The table below lists the mean nearest-neighbour distance, surface energy and ionisation energy of 11 films with (11-20) faces, all calculated with r2SCAN in GPAW 26.7.0.

```
crystal            crystal structure    film  mean nearest-neighbour distance (Å)  surface energy (J/m²)  ionisation energy (eV)
SiGe2C(11-20)                   P3m1   3.5 Å                                 1.98                   0.62                   4.565
NaBeAs(11-20)               P6_3/mmc   5.7 Å                                 2.36                   0.93                   4.668
SnPb2Te2Se(11-20)              P-3m1   4.4 Å                                 2.88                   0.20                   4.696
MgPbTeSe(11-20)                  R3m   8.5 Å                                 2.69                   0.30                   5.258
Ga3AlAs4(11-20)                 P3m1  10.0 Å                                 2.43                   0.67                   5.470
Al2InAs3(11-20)                 P3m1   8.2 Å                                 2.47                   0.70                   5.493
InN(11-20)                  wurtzite   3.6 Å                                 2.05                   1.30                   5.540
CdTe(11-20)                 wurtzite  13.8 Å                                 2.79                   0.24                   5.599
Zn2TeSe(11-20)                  P3m1   8.4 Å                                 2.45                   0.26                   5.776
CsGeCl3(11-20)                   R3m   3.9 Å                                 2.58                   0.11                   5.914
MgSe(11-20)                 wurtzite  10.5 Å                                 2.53                   0.51                   6.514
```

Looking at the surface energy, the values span from 0.11 J/m² for CsGeCl3(11-20) to 1.30 J/m² for InN(11-20). The surface energy and the mean nearest-neighbour distance broadly move in opposite directions here, with a higher surface energy typically paired with a smaller mean nearest-neighbour distance. The tendency does not hold for NaBeAs(11-20) and SiGe2C(11-20). Although the surface energy of NaBeAs(11-20) is higher (0.93 J/m² against 0.62 J/m²), its mean nearest-neighbour distance is larger than that of SiGe2C(11-20) (2.36 Å against 1.98 Å). Taken as a group, the 4 crystals that contain tellurium have a mean surface energy of 0.25 J/m², the others one of 0.69 J/m².